### Calculated work function and density of states near the Fermi level of films that contain tungsten

For 8 films that contain tungsten, the work function and density of states near the Fermi level were calculated in VASP 6.6.1 at the PBE level and are listed below.

| crystal | crystal structure | film | work function (eV) | DOS within 0.2 eV of the Fermi level (states/eV per atom) |
|---|---|---|---|---|
| TaW2(010) | Fmmm | 4.6 Å | 4.639 | 1.179 |
| Ta4W2C3(10-10) | – | 8 Å, W at the surface | 4.051 | 0.639 |
| Ti3WC4(11-20) | R-3m | 7.7 Å | 4.023 | 0.370 |
| La2ScWTe2(100) | – | 9 Å, W at the surface | 2.733 | 0.718 |
| W3Mo2N5(11-20) | – | 7 Å, Mo at the surface | 4.227 | 0.544 |
| W3Si4Ge2(010) | Fmm2 | 6.9 Å | 4.339 | 0.712 |
| Pt3W(100) | I4/mmm | 9.8 Å | 5.313 | 0.781 |
| NbW6(110) | C2/m | 4.4 Å | 4.517 | 1.065 |

Where density of states near the Fermi level is higher, work function is usually larger too. One exception: La2ScWTe2(100) has the higher density of states near the Fermi level (0.718 states/eV per atom against 0.544 states/eV per atom for W3Mo2N5(11-20)), yet its work function (2.733 eV) is smaller than that of W3Mo2N5(11-20) (4.227 eV). For La2ScWTe2(100) and W3Si4Ge2(010), density of states near the Fermi level is almost identical at 0.718 states/eV per atom and 0.712 states/eV per atom, whereas work function differs clearly, at 2.733 eV and 4.339 eV.